Point defects in crystals that contain chlorine: maximum shift of a host atom and maximum gap near the Fermi level

Listed here are maximum shift of a host atom and maximum gap near the Fermi level for 17 point defects in crystals that contain chlorine. They were obtained from calculations with VASP at the r2SCAN level.

| crystal | crystal structure | defect | max. shift of a host atom (Å) | max. gap near the Fermi level (eV) |
|---|---|---|---|---|
| KNaCl2 | P4/mmm | K interstitial, cell of 33 atoms | 1.0 | 5.47 |
| CaCl2 | Pnnm | Ca vacancy, cell of 23 atoms | 0.8 | 4.55 |
| Cs2BrCl | P4/mmm | Br vacancy, cell of 31 atoms | 0.0 | 4.11 |
| CaH2CClO3 | C2/m | Ca vacancy, cell of 31 atoms | 0.9 | 4.07 |
| BaClF | P4/nmm | Ba interstitial, cell of 25 atoms | 2.1 | 4.03 |
| ZnSiCl6 | R-3 | Zn vacancy, cell of 31 atoms | 0.1 | 3.12 |
| K4ICl3 | Pm-3m | O interstitial, cell of 33 atoms | 0.6 | 3.03 |
| K2PdCl4 | P4/mmm | Pd vacancy, cell of 27 atoms | 0.2 | 2.69 |
| KAuCl4 | P2_1/c | K interstitial, cell of 25 atoms | 1.1 | 2.65 |
| Ca3AsCl3 | Pm-3m | Cl interstitial, cell of 29 atoms | 0.8 | 2.47 |
| CsCdCl3 | cubic perovskite | Cs vacancy, cell of 39 atoms | 0.1 | 2.41 |
| Ba2BiSbCl2O4 | Amm2 | Ba vacancy (site 1 of 2), cell of 29 atoms | 0.9 | 1.74 |
| Na3ClO | Pm-3m | O interstitial, cell of 41 atoms | 0.4 | 1.72 |
| Rb2PbCl6 | Fm-3m | H interstitial, cell of 37 atoms | 0.0 | 1.52 |
| Cs2SnI4BrCl | I4mm | Sn interstitial, cell of 37 atoms | 0.4 | 0.81 |
| Cu3TeS3Cl | R3m | Cl vacancy, cell of 31 atoms | 0.3 | 0.71 |
| Ba2TlPCl2 | P-6m2 | Tl-on-Ba antisite, cell of 24 atoms | 1.6 | 0.40 |

No clear relation between the maximum gap near the Fermi level and the maximum shift of a host atom is apparent in this table. The Br vacancy in Cs2BrCl (maximum gap near the Fermi level 4.11 eV) and the Ba interstitial in BaClF (maximum gap near the Fermi level 4.03 eV) are nearly matched in maximum gap near the Fermi level. Their maximum shifts of a host atom, 0.0 Å and 2.1 Å, are not. At the upper end of the maximum gap near the Fermi level range is the K interstitial in KNaCl2 with 5.47 eV. At the lower end is the Tl-on-Ba antisite in Ba2TlPCl2 with 0.40 eV.